The table that follows reports the maximum atomic spin moment and gap between filled and empty levels of 10 point defects in crystals that contain oxygen, each calculated with PBEsol+U in SIESTA 5.4.2. The calculations start from structures that had already been relaxed with PBEsol.

| crystal | crystal structure | defect | max. spin moment of an atom (μB) | gap between filled and empty levels (eV) |
|---|---|---|---|---|
| NiO | R-3m | Cu-doped, cell of 28 atoms | 1.630 | 0.0 |
| Ba3ZrHf2O9 | P4/mmm | Fe-doped, cell of 30 atoms | 3.624 | 0.0 |
| HfZn2GeO6 | R3 | Nb-doped, cell of 40 atoms | 0.604 | 0.0 |
| La2AlFeO6 | R-3 | Hg-doped, cell of 40 atoms | 4.148 | 0.0 |
| K2NiO2 | I4/mmm | K vacancy, −1% biaxial strain in the (001) plane, cell of 24 atoms | 1.484 | 0.0 |
| HfTiO4 | Cm | 16.7% Nb | 0.377 | 0.3 |
| Si3GeO8 | C2 | Cu interstitial, cell of 25 atoms | 0.306 | 0.5 |
| MgZnO2 | P3m1 | Cu-doped, cell of 36 atoms | 0.711 | 0.9 |
| Na3VO4 | I-42m | H interstitial, +2.4% biaxial strain in the (001) plane, cell of 33 atoms | 0.897 | 1.4 |
| FeBO3 | R-3c | In-doped, cell of 40 atoms | 4.249 | 2.1 |

Sorting the crystals by gap between filled and empty levels brings no visible order to their maximum atomic spin moment.